Here you will find 9 point defects in crystals that contain platinum, each with its density of states near the Fermi level and distance to the site's neighbours as calculated in the unnamed code at the HSE12s level.

```
crystal      crystal structure                      defect  DOS within 0.4 eV of the Fermi level (states/eV per atom)  mean distance to neighbours (Å)
AlCuPt2                 P4/mmm  Au-doped, cell of 32 atoms                                                       0.18                             2.76
Cu3Pt               Cu3Au type  Au-doped, cell of 32 atoms                                                       0.20                             2.66
Ag3Pt               Cu3Au type  Ni-doped, cell of 32 atoms                                                       0.24                             2.85
Zr2PtIr3Si4              P-4m2  Hf-doped, cell of 30 atoms                                                       0.27                             3.09
AgPtBi2                  P-3m1  Sb-doped, cell of 36 atoms                                                       0.31                             2.85
Al2Pt             antifluorite  Zn-doped, cell of 24 atoms                                                       0.33                             2.62
MgPd2Pt5                I4/mmm  Ag-doped, cell of 32 atoms                                                       0.63                             2.80
PtMo3                    Pm-3n  Ni-doped, cell of 32 atoms                                                       0.80                             2.70
Pt                         fcc  Lu-doped, cell of 36 atoms                                                       1.05                             2.79
```

Sorting the crystals by distance to the site's neighbours does not bring any clear order into the density of states near the Fermi level. Lu-doped Pt has the highest density of states near the Fermi level in the table, at 1.05 states/eV per atom, and Au-doped AlCuPt2 the lowest, at 0.18 states/eV per atom. With a distance to the site's neighbours of 2.80 Å, Ag-doped MgPd2Pt5 is very close to Lu-doped Pt at 2.79 Å. In density of states near the Fermi level, however, the two are well apart, at 0.63 states/eV per atom and 1.05 states/eV per atom.